### Table of calculated outward shift of the neighbours, defect formation energy, maximum shift of a host atom and gap between filled and empty levels: selenium vacancies

This table gives calculated values, not measured ones: the outward shift of the neighbours, defect formation energy, maximum shift of a host atom and gap between filled and empty levels of 19 selenium vacancies, obtained with PBE+D3(BJ) in VASP.

```
crystal,crystal structure,defect,mean outward shift of neighbours (Å),defect formation energy (eV),max. shift of a host atom (Å),gap between filled and empty levels (eV)
SnSeS,P3m1,"Se vacancy (site 2 of 3), cell of 35 atoms",0.0,1.38,0.643,0.34
ZrSnSe4,P-3m1,"Se vacancy (next to 3 Sn), cell of 23 atoms",0.0,1.40,0.609,0.07
BiSbTe2Se,Cm,"Se vacancy (3-fold site), cell of 29 atoms",-0.1,1.76,0.562,0.19
Sb4Te3Se3,P-1,"Se vacancy (3-fold site), cell of 29 atoms",-0.2,1.65,0.458,0.12
BiSb3Te4Se2,Cm,"Se vacancy (next to 1 Bi and 5 Sb), cell of 29 atoms",-0.1,2.00,0.344,0.00
ZrSe2,CdI2 type,"Se vacancy, cell of 26 atoms",0.3,1.03,0.306,0.00
GaInSe2,P6_3mc,"Se vacancy (next to 3 In), cell of 31 atoms",-0.3,2.00,0.279,0.46
GaIn3Se4,P3m1,"Se vacancy (site 1 of 4), cell of 31 atoms",-0.3,2.18,0.273,0.41
Bi6TeSe5,P3m1,"Se vacancy (site 2 of 5), cell of 35 atoms",-0.3,1.92,0.253,0.00
BiSe,P-3m1,"Se vacancy (site 1 of 3), cell of 35 atoms",-0.3,1.91,0.252,0.00
Al4TeSe2S,P3m1,"Se vacancy (site 1 of 2), cell of 31 atoms",-0.2,3.50,0.235,0.14
MnBi2Te2Se2,R-3m,"Se vacancy, cell of 27 atoms",0.0,2.59,0.184,0.05
WMoTeSe3,P3m1,"Se vacancy (site 2 of 3), cell of 23 atoms",-0.1,3.45,0.096,0.28
W3MoSe8,P-6m2,"Se vacancy (site 2 of 4), cell of 35 atoms",-0.1,3.16,0.089,0.69
W3MoSe4S4,Pm,"Se vacancy (site 1 of 4), cell of 23 atoms",0.0,2.93,0.083,0.10
WMoSeS3,P3m1,"Se vacancy (next to 3 W), cell of 35 atoms",-0.1,2.69,0.069,0.59
WMo3Se8,Pmm2,"Se vacancy (site 1 of 4), cell of 23 atoms",0.0,3.17,0.056,0.23
WMoSe4,P-6m2,"Se vacancy (next to 3 Mo), cell of 23 atoms",0.0,3.15,0.056,0.22
Mo4TeSe7,Pm,"Se vacancy (site 5 of 7), cell of 23 atoms",0.0,3.26,0.051,0.20
```

The Se vacancy in Mo4TeSe7 marks the lower end of the maximum shift of a host atom values with 0.051 Å, and the Se vacancy in SnSeS the upper end with 0.643 Å. Ranking the crystals by defect formation energy and by maximum shift of a host atom gives broadly opposite orders, with a higher defect formation energy usually meaning a smaller maximum shift of a host atom. Counter to this tendency, the maximum shift of a host atom of the Se vacancy in Al4TeSe2S (0.235 Å) is larger than that of the Se vacancy in WMoSeS3 (0.069 Å), even though the defect formation energy of the Se vacancy in Al4TeSe2S is higher (3.50 eV vs 2.69 eV).